PBE calculations in CP2K give the density of states near the Fermi level and work function of the 11 films that contain silicon listed here. The crystal structures come from an earlier relaxation with PBEsol.

```
crystal            crystal structure                    film  DOS within 0.2 eV of the Fermi level (states/eV per atom)  work function (eV)
YTaSi2(010)                   Pmc2_1                  10.6 Å                                                      0.582                3.29
CaMgSi2Ge2(11-20)                R3m                   5.8 Å                                                      0.526                3.80
Hf2SiSn(010)                  P2_1/m                   7.8 Å                                                      0.525                3.87
LiZrSiAs(100)                 P4/nmm                   5.4 Å                                                      0.539                4.14
HfTiSi4(110)                    F222                   8.4 Å                                                      0.601                4.16
AlNi3Si2(100)                      –  8 Å, Al at the surface                                                      0.547                4.22
VWSi4(010)                      Cmmm                   3.9 Å                                                      1.175                4.43
TiPdSi2(100)                  Pmn2_1                   7.8 Å                                                      0.464                4.48
ZrCuSiAs(100)                 P4/nmm                   7.3 Å                                                      0.518                4.60
Pt2SiGe(010)                  P2_1/m                   7.3 Å                                                      0.374                4.73
NiSi(100)                       Pnma                   5.1 Å                                                      0.771                4.81
```

Across this table, density of states near the Fermi level and work function are not clearly related. For VWSi4(010), work function 4.43 eV and density of states near the Fermi level 1.175 states/eV per atom, for TiPdSi2(100), 4.48 eV and 0.464 states/eV per atom: close in work function, clearly apart in density of states near the Fermi level.